Table of calculated bulk modulus and mean nearest-neighbour distance: crystals of space group P3m1

The following table gives the bulk modulus and mean nearest-neighbour distance of 13 crystals of space group P3m1, as calculated in VASP 6.6.1 with PBE.

| crystal | bulk modulus (GPa) | mean nearest-neighbour distance (Å) |
|---|---|---|
| MoSi3C4 | 215 | 1.91 |
| TaSi3C4 | 205 | 1.93 |
| TaNbAsP | 179 | 2.56 |
| Al3PN2 | 124 | 1.98 |
| Al2AsP | 75 | 2.41 |
| AlGa2AsP2 | 73 | 2.40 |
| Si3Ge2Sn | 64 | 2.45 |
| AlInAs2 | 57 | 2.53 |
| Ga3InAs4 | 56 | 2.52 |
| AlGa2Sb2As | 50 | 2.59 |
| Al2InSb2As | 48 | 2.66 |
| AlGa3In2Sb6 | 42 | 2.72 |
| MgHg3Te2S2 | 40 | 2.65 |

In most cases, a higher bulk modulus goes together with a smaller mean nearest-neighbour distance. Comparing TaNbAsP with AlGa2AsP2 shows an exception. The bulk modulus of TaNbAsP is higher (179 GPa against 73 GPa), while its mean nearest-neighbour distance is larger (2.56 Å against 2.40 Å). At the upper end of the bulk modulus values is MoSi3C4, with 215 GPa. At the lower end is MgHg3Te2S2, with 40 GPa. Of the crystals in the table, 3 contain silicon. Their mean bulk modulus is 161 GPa, while the remaining crystals average 74 GPa.